For 19 crystals of space group Pm-3m I calculated the transverse speed of sound and density with PBEsol, running the calculations in VASP. The results are in the table that follows. The mean atomic mass is given by the formula and does not depend on the calculations.

```
crystal	transverse speed of sound (km/s)	density (g/cm³)	mean atomic mass (u)
K4Br3F	1.85	2.7	52
Na4Br3F	2.10	3.1	44
CsK3F4	2.16	3.2	41
Mg3ZnS4	4.07	3.3	33
Rb4Br3F	1.52	3.4	75
Mg4TeS3	3.67	3.4	40
Mg8GeSn3	2.87	3.5	52
Na4I3Br	1.63	3.7	69
ZrTi3C4	5.72	5.5	35
Y3InC	3.45	5.7	79
Ag4BrCl3	1.19	6.1	77
ZrV3C4	5.61	6.2	37
Sn4TeSe3	2.13	6.3	105
AlFe3C	4.05	6.7	41
MgCd3O4	2.86	7.1	53
BaCd3O4	2.29	7.4	67
Nb3VC4	5.46	7.4	47
ScRh3B	3.49	9.0	73
Pt4SeS3	1.68	12.4	119
```

A higher transverse speed of sound usually goes with a lower mean atomic mass here. Y3InC and K4Br3F go against this: with 3.45 km/s against 1.85 km/s, Y3InC has the higher transverse speed of sound, while its mean atomic mass (79 u) is higher than that of K4Br3F (52 u). The same kind of exception occurs with ScRh3B and Na4Br3F. Although ScRh3B has a higher transverse speed of sound (3.49 km/s, versus 2.10 km/s for Na4Br3F), its mean atomic mass is higher, namely 73 u versus 44 u. The highest transverse speed of sound in the table belongs to ZrTi3C4, at 5.72 km/s, and the lowest to Ag4BrCl3, at 1.19 km/s.